The table lists the effective electron mass and minimum direct gap of 8 crystals that contain lanthanum. All values were calculated with r2SCAN in VASP.

| crystal | electron mass (mₑ) | minimum direct gap (eV) |
|---|---|---|
| La5LuO9 (Cm) | 1.527 | 4.34 |
| La2Ag2Si3O10 (I4/mmm) | 0.679 | 1.93 |
| CaLa2Se4 (I-42d) | 0.636 | 2.25 |
| LaGaAu2O4 (C2/m) | 0.333 | 1.49 |
| KLaSiS4 (P2_1/m) | 1.694 | 3.14 |
| KLaZrSnO6 (I-4) | 0.862 | 4.50 |
| LaYGa2O6 (I-42m) | 0.748 | 4.15 |
| LaScTiSnO6 (F-43m) | 0.947 | 2.85 |

The minimum direct gap ranges from 1.49 eV for LaGaAu2O4 to 4.50 eV for KLaZrSnO6. When the crystals are compared, a larger minimum direct gap is usually matched by a larger effective electron mass. One exception is KLaZrSnO6 compared with KLaSiS4: KLaZrSnO6 has the larger minimum direct gap of the two (4.50 eV against 3.14 eV), yet its effective electron mass is smaller (0.862 mₑ against 1.694 mₑ).